Debye temperature, density and shear modulus of crystals of two elements

This table gathers calculated Debye temperature, density and shear modulus for 10 crystals of two elements. The calculations were done in SIESTA with AM05. Note for the mean atomic mass: it comes from the formula alone, not from the calculations.

```
crystal             elastic Debye temperature (K)  density (g/cm³)  mean atomic mass (u)  shear modulus (GPa)
Ni3Au (Cu3Au type)                         355.70           12.925                  93.3                 76.7
NiCu2 (fluorite)                           183.58            7.907                  61.9                 12.8
BaO (rock salt)                            312.24            5.996                  76.7                 40.9
MoN2 (P6_3/mmc)                            853.46            7.349                  41.3                217.6
GaP (zinc blende)                          438.51            4.082                  50.3                 54.0
KCl (rock salt)                            229.19            1.922                  37.3                  9.3
TaGe (rock salt)                           299.55           11.934                 126.8                 65.2
CuBr (zinc blende)                         173.12            5.257                  71.7                 11.1
Ag3Au (Cu3Au type)                         220.70           12.754                 130.1                 36.4
NaCd3 (Cu3Au type)                         176.19            6.822                  90.1                 14.9
```

Of the crystals in the table, MoN2 has the highest shear modulus, at 217.6 GPa, and KCl has the lowest shear modulus, at 9.3 GPa. On the whole, the Debye temperature goes up with the shear modulus: where the shear modulus is higher, the Debye temperature tends to be higher too. The tendency does not hold everywhere. Compare NaCd3 and KCl: the shear modulus is 14.9 GPa for NaCd3 and 9.3 GPa for KCl, while the Debye temperature is 176.19 K for NaCd3 and 229.19 K for KCl, so the Debye temperature of NaCd3 is lower.